### Table of density, density of states near the Fermi level and mean nearest-neighbour distance for crystals that contain zirconium

The 18 crystals that contain zirconium in the table come with their density, density of states near the Fermi level and mean nearest-neighbour distance. These are r2SCAN results from VASP. Note on the mass column: these values come from the formulas, not from the calculations.

| crystal | structure | mean atomic mass (u) | density (g/cm³) | DOS within 0.2 eV of the Fermi level (states/eV per atom) | mean nearest-neighbour distance (Å) |
|---|---|---|---|---|---|
| ZrPt | Cmcm | 143 | 12.42 | 0.40 | 2.773 |
| ZrPd3 | Cu3Au type | 103 | 10.64 | 0.42 | 2.830 |
| ZrPtRuSi2 | I-4m2 | 89 | 9.46 | 0.35 | 2.481 |
| ZrRu2N3 | P-3m1 | 56 | 8.97 | 0.61 | 2.160 |
| Zr3HfTiN5 | Cm | 57 | 8.22 | 0.36 | 2.216 |
| Zr3Ru2MoSi3 | Amm2 | 73 | 7.52 | 0.32 | 2.580 |
| ZrHf2TiSi4 | Pmm2 | 76 | 7.40 | 0.40 | 2.654 |
| ZrTiMoN3 | I4mm | 46 | 7.18 | 0.46 | 2.122 |
| Zr6In2Ni | P-62m | 93 | 7.13 | 1.18 | 2.844 |
| ZrZn | CsCl type | 78 | 7.08 | 0.23 | 2.879 |
| Zr2TiWSi4 | Pmm2 | 66 | 6.58 | 0.40 | 2.581 |
| ZrNbO4 | R-3m | 41 | 6.46 | 1.05 | 2.161 |
| ZrTiN2 | C2/m | 42 | 6.36 | 0.40 | 2.161 |
| ZrAlNi | P-62m | 59 | 6.19 | 0.46 | 2.571 |
| ZrTi2N3 | Immm | 38 | 6.06 | 0.41 | 2.136 |
| ZrTi2N3 | I4/mmm | 38 | 6.02 | 0.38 | 2.102 |
| ZrTi2CN2 | I4mm | 38 | 5.85 | 0.33 | 2.115 |
| ZrTiSi2 | Cmmm | 49 | 4.97 | 0.53 | 2.638 |

ZrPt has the highest density here (12.42 g/cm³). ZrTiSi2 has the lowest (4.97 g/cm³). Where the density is higher, the mean atomic mass is usually higher too.

Compare ZrRu2N3 (density 8.97 g/cm³, mean atomic mass 56 u) with ZrZn (density 7.08 g/cm³, mean atomic mass 78 u). Here the crystal with the higher density has the lower mean atomic mass. Density is the mean atomic mass divided by the volume per atom. For ZrZn, the mean atomic mass is larger than for ZrRu2N3. But the volume per atom is also larger: 18.37 Å³ against 10.35 Å³. That difference in volume is why ZrZn ends up less dense. 9 crystals in the table contain titanium. Their mean density is 6.52 g/cm³, compared with 8.43 g/cm³ for the remaining ones. ZrTiMoN3 and Zr6In2Ni have nearly the same density, 7.18 g/cm³ and 7.13 g/cm³. Their mean atomic mass differs clearly: 46 u against 93 u.